**Band gap and density of selected crystals that contain hydrogen**

For 11 crystals that contain hydrogen I calculated band gap and density with LDA. The runs were done in Quantum ESPRESSO, and the results are in the table.

| crystal | structure | band gap (eV) | density (g/cm³) |
|---|---|---|---|
| GaHO2 | Pmn2_1 | 3.75 | 5.634 |
| SrHCl | P4/nmm | 3.53 | 3.824 |
| Sr2H2BrCl | P4mm | 3.38 | 4.269 |
| LiH | rock salt | 2.54 | 0.883 |
| Zn2AsHO5 | P-1 | 2.35 | 4.808 |
| BaHI | P4/nmm | 2.25 | 5.553 |
| RbMgH3 | cubic perovskite | 2.07 | 2.909 |
| Sr3Ga3SiGe2H3 | R3 | 0.28 | 5.069 |
| SrGa2H2 | P-3m1 | 0.00 | 5.281 |
| TiH | P4_2/mmc | 0.00 | 4.309 |
| RbZnH3 | cubic perovskite | 0.00 | 4.533 |

The density of GaHO2 is the highest in the set (5.634 g/cm³), and that of LiH is the lowest (0.883 g/cm³). Sorted by density, the band gap values are scattered without a clear pattern. With density at 4.269 g/cm³ and 4.309 g/cm³, Sr2H2BrCl and TiH are almost equal there, yet their band gap differs: 3.38 eV against 0.00 eV.